This table gives formation energy and Fermi velocity for 8 crystals that contain indium. Calculations done in the unnamed code at the LDA level. The mean atomic mass column comes from the formula, not from the calculations.

| crystal | structure | formation energy (eV/atom) | mean Fermi velocity (×10⁵ m/s) | mean atomic mass (u) |
|---|---|---|---|---|
| In3Ni | Cu3Au type | 0.203 | 8.95 | 100.79 |
| In2CoCu | P4/mmm | 0.088 | 5.01 | 88.03 |
| In2AsP | P-4m2 | 0.063 | 9.62 | 83.88 |
| In3Ni | Immm | -0.069 | 8.88 | 100.79 |
| Zr2InAg | P4mm | -0.110 | 3.46 | 101.28 |
| Hf2InAg | P4mm | -0.151 | 3.54 | 144.92 |
| InAuO2 | P4/mmm | -0.372 | 2.98 | 85.95 |
| InAgO2 | P3m1 | -0.864 | 1.31 | 63.67 |

For formation energy, In3Ni (Cu3Au type) is at the top with 0.203 eV/atom and InAgO2 at the bottom with -0.864 eV/atom. Formation energy and Fermi velocity tend to rise together here. There are exceptions. One case that does not fit: In3Ni (Cu3Au type) against In2AsP. The formation energy of In3Ni (Cu3Au type) is higher (0.203 eV/atom against 0.063 eV/atom). Its Fermi velocity is lower (8.95 ×10⁵ m/s against 9.62 ×10⁵ m/s). Average formation energy: -0.375 eV/atom over the 3 crystals that contain silver, -0.017 eV/atom over all others.